This table gives 12 crystals of three elements with their Fermi velocity and density of states near the Fermi level, calculated in GPAW 26.7.0 with PW91. Structures were relaxed beforehand with PBEsol. Mean atomic mass is not a calculated result. It follows from the formula.

<table>
<tr><th>crystal</th><th>mean Fermi velocity (×10⁵ m/s)</th><th>mean atomic mass (u)</th><th>DOS within 0.2 eV of the Fermi level (states/eV per atom)</th></tr>
<tr><td>MgBC (P-6m2)</td><td>11.744</td><td>16</td><td>0.16</td></tr>
<tr><td>MgZn2Cu (Heusler)</td><td>12.399</td><td>55</td><td>0.23</td></tr>
<tr><td>ZnCu2Hg (Pmmm)</td><td>12.191</td><td>98</td><td>0.24</td></tr>
<tr><td>Li2MgTl (Heusler)</td><td>10.928</td><td>61</td><td>0.29</td></tr>
<tr><td>Cd2TeSe (R-3m)</td><td>4.607</td><td>108</td><td>0.31</td></tr>
<tr><td>ZrMoN2 (P-3m1)</td><td>3.584</td><td>54</td><td>0.32</td></tr>
<tr><td>Al2PtRh (P4/mmm)</td><td>6.257</td><td>88</td><td>0.40</td></tr>
<tr><td>CuBiSe2 (R3m)</td><td>4.167</td><td>108</td><td>0.42</td></tr>
<tr><td>In2TeS (R-3m)</td><td>7.254</td><td>97</td><td>0.48</td></tr>
<tr><td>LiTiO2 (R-3m)</td><td>2.881</td><td>22</td><td>0.53</td></tr>
<tr><td>ZrWC2 (P-6m2)</td><td>3.052</td><td>75</td><td>0.64</td></tr>
<tr><td>ZrRuN2 (P4/mmm)</td><td>3.252</td><td>55</td><td>0.72</td></tr>
</table>

Density of states near the Fermi level is highest for ZrRuN2 (0.72 states/eV per atom) and lowest for MgBC (0.16 states/eV per atom). On the whole, density of states near the Fermi level runs against Fermi velocity: the higher the Fermi velocity, the lower the density of states near the Fermi level, with exceptions. Compare In2TeS and ZrMoN2. In2TeS has a higher Fermi velocity (7.254 ×10⁵ m/s vs 3.584 ×10⁵ m/s), but its density of states near the Fermi level is higher: 0.48 states/eV per atom vs 0.32 states/eV per atom. Crystals that contain magnesium (3 of them) average 0.23 states/eV per atom in density of states near the Fermi level. The others average 0.45 states/eV per atom.